This table gives calculated minimum direct gaps for 13 crystals that contain germanium. The calculations used mBJ and were run in VASP 6.6.1. Structural relaxation preceded the calculations and was carried out with PBEsol. As a quantity determined by the formula, the mean atomic mass is not among the calculated results.

| crystal | minimum direct gap (eV) | mean atomic mass (u) |
|---|---|---|
| SiGeSnN4 (Cm) | 2.27 | 39 |
| Si4Ge (R3m) | 1.94 | 37 |
| HfSiGeN4 (Cm) | 1.57 | 48 |
| SiGe5 (P3m1) | 1.08 | 65 |
| Na4GeO4 (P-1) | 6.51 | 25 |
| SiGe5N8 (Pm) | 3.77 | 36 |
| ZrSi2GeO8 (Imm2) | 4.39 | 29 |
| Si5Ge7 (Cm) | 0.83 | 54 |
| Si3GeO8 (Immm) | 5.60 | 24 |
| GeSnO4 (Cmmm) | 2.92 | 43 |
| GeO2 (P6_322) | 6.21 | 35 |
| SiGe11 (Cm) | 0.85 | 69 |
| Si4GeC5 (I-4) | 2.99 | 25 |

Among these crystals, Na4GeO4 shows the largest minimum direct gap (6.51 eV), while Si5Ge7 shows the smallest (0.83 eV). Crystals with a larger minimum direct gap generally have a lower mean atomic mass. The tendency does not hold for GeO2 and Si4GeC5: GeO2 has the larger minimum direct gap of the two, 6.21 eV against 2.99 eV, but its mean atomic mass, 35 u, is higher than that of Si4GeC5, 25 u. The 5 crystals that contain oxygen have a mean minimum direct gap of 5.13 eV, compared with 1.91 eV for the rest.